This entry recorded the lattice parameter a and density of 9 crystals of space group P2/m that contain copper. All values were calculated at the EAM level with LAMMPS.

| crystal | a (Å) | density (g/cm³) |
|---|---|---|
| CoCuPt2 | 4.5129 | 16.55 |
| Co4NiCu2Pt | 4.4017 | 11.08 |
| Fe2Ni4CuPt | 4.3728 | 10.98 |
| CoCuAg2 | 4.7137 | 9.62 |
| NiCu2Ag | 4.5544 | 9.14 |
| NiCu5 | 4.4154 | 8.92 |
| Co3Ni2Cu3 | 5.0325 | 8.90 |
| Co2NiCu | 4.3582 | 8.87 |
| NiCu | 4.4068 | 8.84 |

Co3Ni2Cu3 showed the largest lattice parameter a in the table (5.0325 Å), while the smallest lattice parameter a, 4.3582 Å, was found for Co2NiCu. Sorting the crystals by lattice parameter a left their values of density without any clear pattern.